For 16 crystals that contain zirconium, we calculated shear modulus and elastic constant C44 with PET-MAD-S 1.6 as implemented in UPET 0.3.1, and the results are collected below.

```
crystal              shear modulus (GPa)  C44 (GPa)
ZrHfC2 (P4/mmm)                    166.1     153.65
ZrHf2C2N (P3m1)                    164.1     179.35
ZrTiC2 (I4_1/amd)                  162.6     147.75
ZrHfCN (P4/mmm)                    160.0     139.04
ZrHfVN3 (P3m1)                     138.2     179.07
Zr2Hf2AsC3 (R-3m)                  130.8     144.84
Zr3Nb3C2N4 (P4mm)                  122.9      89.65
Zr2HfNb2N5 (R3m)                   114.7     159.05
ZrHfGe2O8 (I-4)                     99.5      79.67
Zr2Si3GeN8 (R3m)                    94.0      98.24
ZrMoSiC (R3m)                       93.4     106.64
Zr10AlGaSb6 (P-31m)                 58.6      51.60
ZrTe (WC type)                      56.1      85.75
ZrMoSi2 (R-3m)                      54.3     116.82
ZrSi3Ge2C2 (P3m1)                   40.0      19.72
ZrNi (CsCl type)                    18.0      13.81
```

The shear modulus and the elastic constant C44 move in the same direction for most of these crystals, with a higher shear modulus generally meaning a higher elastic constant C44. Look at ZrHfGe2O8 and ZrMoSi2 to see that the rule is not strict: ZrHfGe2O8 has a higher shear modulus (99.5 GPa against 54.3 GPa), but a lower elastic constant C44 (79.67 GPa against 116.82 GPa). The highest elastic constant C44 in the table belongs to ZrHf2C2N (179.35 GPa), the lowest to ZrNi (13.81 GPa).